### Calculated transverse speed of sound, effective hole mass and shear modulus of crystals that contain yttrium

Below, 11 crystals that contain yttrium are listed together with their transverse speed of sound, effective hole mass and shear modulus. All values were computed in the unnamed plane-wave code with PBEsol.

| crystal | structure | transverse speed of sound (km/s) | hole mass (mₑ) | shear modulus (GPa) |
|---|---|---|---|---|
| Li2YSbTe3Se | Pm | 1.91 | 0.3 | 20 |
| YBi3Se2O4 | Amm2 | 2.06 | 0.5 | 37 |
| Li2YSbTe2Se2 | P2/m | 2.09 | 0.2 | 23 |
| Y3BiSe2O4 | Amm2 | 2.27 | 0.6 | 34 |
| YScAg2S4 | Cmm2 | 2.66 | 0.6 | 36 |
| Y4Cu4SeS3O4 | I4mm | 2.72 | 0.7 | 44 |
| LaYNb2O8 | C2 | 3.20 | 1.8 | 60 |
| YNbO4 | P2/c | 3.50 | 1.7 | 70 |
| LuYAl2O6 | Imm2 | 3.86 | 1.0 | 102 |
| YAlO3 | Imma | 4.38 | 1.0 | 104 |
| Y2ScAlN4 | Cm | 4.45 | 0.6 | 102 |

The transverse speed of sound ranges from 1.91 km/s for Li2YSbTe3Se to 4.45 km/s for Y2ScAlN4. Transverse speed of sound and shear modulus are positively correlated in this set: crystals whose transverse speed of sound is higher mostly have a higher shear modulus. This does not apply to every pair. Y3BiSe2O4 has a higher transverse speed of sound than YBi3Se2O4 (2.27 km/s and 2.06 km/s) and nevertheless a lower shear modulus (34 GPa and 37 GPa). Among the entries, 3 crystals contain aluminium. Their mean transverse speed of sound is 4.23 km/s, against 2.55 km/s for the rest of the table.